## Density, formation energy and volume per atom of crystals of space group P6_3/mmc

Listed here are 9 crystals of space group P6_3/mmc together with their density, formation energy and volume per atom, which were obtained from PET-OMat-S calculations in UPET. No calculation is involved in the mean atomic mass, which follows from the composition given by the formula.

| crystal | density (g/cm³) | formation energy (eV/atom) | volume per atom (Å³) | mean atomic mass (u) |
|---|---|---|---|---|
| LuOs2 | 17.435 | -0.40 | 17.634 | 185.1 |
| Ta3AlC2 | 12.232 | -0.60 | 13.437 | 99.0 |
| Ag3As | 9.146 | 0.07 | 18.090 | 99.6 |
| CrCoGe | 8.351 | -0.10 | 12.167 | 61.2 |
| LiYTa | 7.330 | 0.45 | 20.900 | 92.3 |
| Ga2CS | 5.642 | 0.32 | 13.503 | 45.9 |
| Ti2SnP | 5.620 | -0.82 | 18.128 | 61.4 |
| NaCuAs | 4.303 | -0.20 | 20.767 | 53.8 |
| SrMg3 | 2.246 | -0.01 | 29.667 | 40.1 |

- Moving to entries with a higher density, one usually finds that the volume per atom is smaller.
- One deviation concerns LuOs2 and CrCoGe, where the density is higher for LuOs2 (17.435 g/cm³, compared with 8.351 g/cm³ for CrCoGe) but the volume per atom of LuOs2 (17.634 Å³) is larger than that of CrCoGe (12.167 Å³).
- Because density equals the mean atomic mass divided by the volume per atom, LuOs2 can be denser than CrCoGe while having the larger volume per atom. Its atoms weigh 185.1 u on average against 61.2 u, and this accounts for the difference.
- Ag3As and Ga2CS provide a further exception: with 9.146 g/cm³, the density of Ag3As is higher than the 5.642 g/cm³ of Ga2CS, while the volume per atom of Ag3As, at 18.090 Å³, is larger than that of Ga2CS (13.503 Å³).
- Despite its larger volume per atom, Ag3As is denser than Ga2CS. The reason is the heavier average atom of Ag3As, at 99.6 u compared with 45.9 u, since density is mean atomic mass over volume per atom.